This table contains 9 crystals that contain antimony. Their maximum atomic spin moments were computed in VASP with r2SCAN. Before the values were calculated, the structures were relaxed with PBEsol. Unlike the other columns, the mean atomic mass follows directly from the formula.

| crystal | structure | max. spin moment of an atom (μB) | mean atomic mass (u) |
|---|---|---|---|
| Li2Ni3SbO8 | R-3m | 0.909 | 31.41 |
| NbCoSb | half-Heusler | 1.188 | 91.20 |
| CaFe2Sb2 | I4/mmm | 2.533 | 79.06 |
| ErY3Ni4Sb4 | P-43m | 2.893 | 96.32 |
| MnFeSb | P4/nmm | 3.410 | 77.51 |
| MnSnSbN | P3m1 | 3.464 | 77.35 |
| TiCrNi2Sb2 | R3m | 3.605 | 76.79 |
| Fe2BiSbO6 | R3 | 3.896 | 53.84 |
| DyNiSb | P4_2/mmc | 4.759 | 114.32 |

In this set, the mean atomic mass and the maximum atomic spin moment appear to be unrelated. For DyNiSb a maximum atomic spin moment of 4.759 μB was obtained, the largest in the set, and for Li2Ni3SbO8 one of 0.909 μB, the smallest.